For 11 point defects in crystals that contain aluminium we calculated the maximum gap near the Fermi level and maximum atomic spin moment with r2SCAN, using GPAW, and collected the results in the table below.

| crystal | crystal structure | defect | max. gap near the Fermi level (eV) | max. spin moment of an atom (μB) |
|---|---|---|---|---|
| Al4SbAs2P | I-4 | As vacancy (site 2 of 2), cell of 31 atoms | 0.4 | 0.04 |
| AlAs | zinc blende | Al-on-As antisite, cell of 54 atoms | 0.6 | 0.21 |
| Al4PN3 | Pm | Si-doped, cell of 32 atoms | 0.6 | 0.20 |
| AlInP2 | P-4m2 | 12.5% Pb | 0.8 | 0.09 |
| Al3B5N8 | Cm | Ge-doped, cell of 32 atoms | 1.9 | 0.11 |
| MnAl2O4 | spinel | O vacancy, cell of 27 atoms | 2.0 | 4.36 |
| Al2O3 | C2/m | Ge-doped, cell of 30 atoms | 3.0 | 0.30 |
| AlN | wurtzite | Sn-doped, cell of 48 atoms | 3.4 | 0.16 |
| KAlSiO4 | P31c | 25% Ba | 4.3 | 0.05 |
| LuAl3O6 | R3 | Lu vacancy, cell of 39 atoms | 5.1 | 0.42 |
| Al2SiO5 | Pnma | Zn-doped, cell of 32 atoms | 5.4 | 0.15 |

The maximum gap near the Fermi level ranges from 0.4 eV for the As vacancy in Al4SbAs2P to 5.4 eV for Zn-doped Al2SiO5. The maximum atomic spin moment and the maximum gap near the Fermi level do not follow each other in any clear way here. Of the crystals in the table, 5 contain oxygen. Their maximum gap near the Fermi level averages 4.0 eV, while the other crystals average 1.3 eV.